For 10 crystals of space group P4_2/mnm, the band gaps given in the table were obtained from HSE06@PBE calculations performed with GPAW. The crystal structures used in these calculations had previously been relaxed at the r2SCAN level. The mean atomic mass is not a calculated result but follows directly from the chemical formula.

| crystal | band gap (eV) | mean atomic mass (u) |
|---|---|---|
| BeO | 9.1 | 13 |
| ZnF2 | 6.1 | 34 |
| HfO2 | 5.8 | 70 |
| ZrO2 | 5.6 | 41 |
| BeSe | 3.7 | 44 |
| CdO | 1.0 | 64 |
| Ga3Ru | 0.9 | 78 |
| In3Ru | 0.6 | 111 |
| Al3Ru | 0.5 | 46 |
| Tl3Ru | 0.4 | 179 |

A lower mean atomic mass is mostly found in crystals whose band gap is larger. Not all pairs follow the trend. For HfO2, the band gap is larger than for BeSe (5.8 eV against 3.7 eV), while the mean atomic mass of HfO2 (70 u) is higher than that of BeSe (44 u). A further exception concerns Ga3Ru and Al3Ru: although Ga3Ru has the larger band gap (0.9 eV against 0.5 eV), its mean atomic mass of 78 u is higher than the 46 u found for Al3Ru. Replacing one element by its heavier group neighbour does not change the band gap in a consistent direction along the series Al3Ru 0.5 eV, Ga3Ru 0.9 eV, In3Ru 0.6 eV, Tl3Ru 0.4 eV.